Calculated density, elastic constant C11, longitudinal speed of sound and transverse speed of sound of crystals of space group R-3m

For 13 crystals of space group R-3m, the density, elastic constant C11, longitudinal speed of sound and transverse speed of sound were calculated with PBEsol. The calculations were performed with SIESTA 5.4.2, and the results are collected in the table.

| crystal | density (g/cm³) | C11 (GPa) | longitudinal speed of sound (km/s) | transverse speed of sound (km/s) |
|---|---|---|---|---|
| ZnAg3 | 10.059 | 179.98 | 4.0 | 1.854 |
| Pb2SeS | 7.918 | 97.11 | 3.5 | 2.003 |
| MgPb | 7.361 | 61.87 | 2.9 | 1.435 |
| ZnPbS2 | 6.825 | 112.08 | 4.3 | 2.169 |
| Cu2BrCl | 5.862 | 84.46 | 3.8 | 1.450 |
| Sn2SeS | 5.675 | 102.10 | 4.3 | 2.420 |
| InP | 4.663 | 103.27 | 4.7 | 2.589 |
| Ba2PBr | 4.448 | 59.42 | 3.5 | 1.972 |
| NaAlO2 | 3.563 | 329.05 | 8.7 | 5.281 |
| KNaI2 | 3.496 | 24.28 | 2.7 | 1.473 |
| KCrS2 | 3.275 | 125.66 | 5.9 | 3.431 |
| BP | 2.933 | 395.10 | 11.2 | 7.256 |
| Li4BrN | 2.442 | 85.63 | 5.7 | 3.467 |

With 395.10 GPa, BP has the highest elastic constant C11 of all crystals in the table, whereas the elastic constant C11 of KNaI2 is lowest, at 24.28 GPa. In general, a higher elastic constant C11 is accompanied by a higher longitudinal speed of sound. Counter to this tendency, the longitudinal speed of sound of ZnAg3 (4.0 km/s) is lower than that of Li4BrN (5.7 km/s), even though the elastic constant C11 of ZnAg3 is higher (179.98 GPa vs 85.63 GPa).